# Calculated density and volume per atom for crystals of space group I4/mmm that contain tellurium

For 11 crystals of space group I4/mmm that contain tellurium, the table gives the density and volume per atom as calculated with PBE in VASP. Unlike the other columns, the mean atomic mass is not a calculated result but follows from the formula.

```
crystal   density (g/cm³)  volume per atom (Å³)  mean atomic mass (u)
BeCd3Te4            3.825                  46.5                107.08
Te                  5.545                  38.2                127.60
Ge2Sb2Te            6.397                  26.8                103.28
Be7Te               2.313                  17.1                 23.84
TeSe3               4.691                  32.3                 91.13
Cd2TeSe5            6.336                  24.5                 93.41
ZnBe4Te             3.861                  16.4                 38.17
Au2TeS3             7.275                  23.5                102.95
Sn3Te2              4.928                  41.2                122.27
Al2Te               4.706                  21.4                 60.52
InTe2               6.304                  32.5                123.34
```

The mean atomic mass and the volume per atom mostly go up together in this table. Compare Te and BeCd3Te4. The mean atomic mass of Te is higher, 127.60 u against 107.08 u, but its volume per atom is smaller: 38.2 Å³ against 46.5 Å³.